Calculated maximum zone-centre phonon frequency without LO shift, density and mean nearest-neighbour distance of crystals that contain niobium

The 16 crystals that contain niobium in the table below were calculated with SevenNet-l3i5 in SevenNet 0.13.0, and for each we give the maximum zone-centre phonon frequency without LO shift, density and mean nearest-neighbour distance. Whether all of these crystals can actually be made is not something these calculations can answer, and some of them are purely hypothetical.

```
crystal             max. phonon at Γ, no LO shift (cm⁻¹)  density (g/cm³)  mean nearest-neighbour distance (Å)
NaNb2HO6 (R3)                                       1316              4.1                                1.790
NbSb2PO10 (Pm)                                       954              4.3                                1.818
ScNbO4 (P-4m2)                                       628              5.1                                2.025
Hf3NbO8 (Pmm2)                                       680              9.3                                2.051
HfNb3O8 (Pmmm)                                       679              6.5                                2.056
Rb2TaNbO6 (Pmm2)                                     813              6.4                                2.111
Ca2ZrNbO6 (I4/m)                                     726              4.5                                2.144
TaNb3N4 (P2_1/m)                                     575              9.6                                2.145
Sr2ScNbO6 (I4/m)                                     786              5.0                                2.149
NbPb2BiO6 (I4/m)                                     713              8.8                                2.178
TiNbC2 (R-3m)                                        683              6.3                                2.201
Zr2TaNb2N5 (Imm2)                                    522              9.0                                2.221
Nb6PbS16 (Amm2)                                      442              4.0                                2.403
TaNb5As2P4 (Imm2)                                    344              7.6                                2.569
HfTi4Nb5Si6 (Amm2)                                   390              6.5                                2.619
NbMoTe2Se2 (P2/m)                                    257              6.3                                2.650
```

Looking at the maximum zone-centre phonon frequency without LO shift, the largest value belongs to NaNb2HO6 (1316 cm⁻¹) and the smallest to NbMoTe2Se2 (257 cm⁻¹). Crystals with a higher maximum zone-centre phonon frequency without LO shift tend to have a smaller mean nearest-neighbour distance, though not necessarily without exceptions. Compare Sr2ScNbO6 and ScNbO4. Sr2ScNbO6 has the higher maximum zone-centre phonon frequency without LO shift, 786 cm⁻¹ against 628 cm⁻¹, yet the mean nearest-neighbour distance of Sr2ScNbO6, at 2.149 Å, is larger than the 2.025 Å of ScNbO4.